**Computed maximum gap near the Fermi level and maximum atomic spin moment for a set of point defects in crystals that contain fluorine**

This data set lists the maximum gap near the Fermi level and maximum atomic spin moment of 18 point defects in crystals that contain fluorine, all calculated with HSE06@PBE in GPAW. The geometries come from an earlier relaxation with r2SCAN and were kept as they were for the present calculations.

```
crystal	crystal structure	defect	max. gap near the Fermi level (eV)	max. spin moment of an atom (μB)
SrCa3F8	Pm-3m	6.25% O	4.2	0.494
InBF4	Pnma	F vacancy (site 1 of 3), cell of 23 atoms	2.3	0.104
LiF	rock salt	Li interstitial, cell of 33 atoms	8.8	0.067
Cs2SiF6	Fm-3m	Sb-doped, cell of 36 atoms	4.5	0.269
ZnF2	rutile	Au-doped, cell of 24 atoms	2.4	0.635
PbF2	Pnma	F vacancy (3-fold site), cell of 23 atoms	3.4	0.119
Y2PF3	Cmmm	C-doped, cell of 24 atoms	1.8	0.220
KGaF4	I-4m2	Zn-doped, cell of 30 atoms	5.5	0.242
K3SiF7	P4/mbm	F vacancy (3-fold site), cell of 43 atoms	4.6	0.234
SrClF	P4/nmm	25% O	4.4	0.445
RbAsF6	R-3	F vacancy, cell of 23 atoms	3.5	0.256
InF3	R-3c	Pb-doped, cell of 32 atoms	3.1	0.290
BaLiF3	cubic perovskite	F vacancy, cell of 39 atoms	6.7	0.023
CsMgF3	cubic perovskite	12.5% In	4.5	0.335
BeF2	P3_121	O-doped, cell of 27 atoms	5.1	0.515
SrBrF	P4/nmm	S-doped, cell of 24 atoms	3.7	0.435
CaF2	fluorite	H interstitial, cell of 25 atoms	5.0	0.258
K2NaAlF6	Fm-3m	Zn-doped, cell of 40 atoms	6.3	0.448
```

The maximum gap near the Fermi level is largest for the Li interstitial in LiF, with 8.8 eV, and smallest for C-doped Y2PF3, with 1.8 eV. The maximum atomic spin moments do not follow the maximum gaps near the Fermi level in any clear way across this set. The maximum gap near the Fermi level hardly separates O-doped BeF2 (5.1 eV) from the H interstitial in CaF2 (5.0 eV), while the maximum atomic spin moment does: 0.515 μB against 0.258 μB.